This table covers 6 crystals of two elements. Their volume per atom and density were calculated with PBEsol+D3(BJ) using GPAW. The mean atomic mass is not a calculated result. It follows from the chemical formula.

```
crystal	volume per atom (Å³)	density (g/cm³)	mean atomic mass (u)
CaCl2 (rutile)	26.99	2.3	37.0
MgS3 (Pmm2)	17.40	2.9	30.1
ScAl3 (Cu3Au type)	16.26	3.2	31.5
TiAg (P4/nmm)	15.85	8.2	77.9
IrSn2 (fluorite)	20.56	11.6	143.2
TiPt3 (Cu3Au type)	14.37	18.3	158.3
```

- Crystals with a higher density tend to have a smaller volume per atom.
- Against the trend, IrSn2 combines a higher density than ScAl3 (11.6 g/cm³ versus 3.2 g/cm³) with a larger volume per atom (20.56 Å³ versus 16.26 Å³).
- Mean atomic masses of 143.2 u for IrSn2 and 31.5 u for ScAl3 explain the order. The atoms of IrSn2 take up more room, yet they are heavier by a greater factor, so IrSn2 is the denser crystal.